Using PBE in SIESTA, we computed the degree of spin polarisation near the Fermi level, maximum atomic spin moment and mean nearest-neighbour distance of 10 crystals that contain iron. The table summarizes these results.

```
crystal            degree of spin polarisation (%)  max. spin moment of an atom (μB)  mean nearest-neighbour distance (Å)
Fe4Ni3Pt (P4/mmm)                             49.1                               2.8                                 2.53
CaFeCoBi2 (I-4m2)                             60.2                               2.9                                 2.84
FeAuIr6 (P4/mmm)                              27.4                               2.7                                 2.69
Fe3Co2Pt (P4/mmm)                             57.2                               3.0                                 2.50
FePt (P4/mmm)                                 47.0                               3.0                                 2.70
FeCoNi2 (P4mm)                                66.8                               2.7                                 2.48
FeCo3 (C2/m)                                  66.9                               2.6                                 2.48
FeNi5 (P-3m1)                                 75.0                               2.6                                 2.49
FeNi (WC type)                                60.5                               2.6                                 2.52
Fe3Pd2Pt (P4/mmm)                             56.5                               3.1                                 2.69
```

With mean nearest-neighbour distances of 2.69 Å and 2.70 Å, FeAuIr6 and FePt are almost equal in mean nearest-neighbour distance. Their degrees of spin polarisation near the Fermi level, 27.4 % and 47.0 %, are well apart. A larger mean nearest-neighbour distance usually goes with a lower degree of spin polarisation near the Fermi level in this set. CaFeCoBi2 and Fe4Ni3Pt run against this trend. CaFeCoBi2 has the larger mean nearest-neighbour distance (2.84 Å against 2.53 Å). Yet its degree of spin polarisation near the Fermi level is higher (60.2 % against 49.1 %).